A table of lattice parameter c, band gap and volume per atom for crystals of space group R3 that contain oxygen

For each of 10 crystals of space group R3 that contain oxygen, we calculated the lattice parameter c, band gap and volume per atom with PW91, using VASP, and the results are collected in the table below.

```
crystal       c (Å)  band gap (eV)  volume per atom (Å³)
KLiTaNbO6   14.0886            2.7                  12.8
Sc2GaInO6   14.3308            3.1                  11.8
Al2GaInO6   13.4802            2.9                  10.0
Ga3InO6     13.8840            1.9                  10.8
Al3InO6     13.4500            3.5                   9.7
AlGa2InO6   13.7559            2.4                  10.4
Li2TaNbO6   14.0125            3.4                  11.0
LaLuYScO6   17.1300            4.1                  16.1
NaLiTaNbO6  13.9224            3.2                  11.7
LiTaNbHO6   14.2729            2.9                   9.9
```

The volume per atom follows the lattice parameter c fairly well here. In most pairs of crystals, the one with the larger lattice parameter c also has the larger volume per atom. LiTaNbHO6 and Ga3InO6 are an example that does not fit. Although the lattice parameter c of LiTaNbHO6 is larger (14.2729 Å, versus 13.8840 Å for Ga3InO6), its volume per atom is smaller (9.9 Å³, versus 10.8 Å³). The mean volume per atom is 10.0 Å³ for the 3 crystals that contain aluminium and 12.0 Å³ for all other crystals in the table. The volume per atom ranges from 9.7 Å³ for Al3InO6 up to 16.1 Å³ for LaLuYScO6.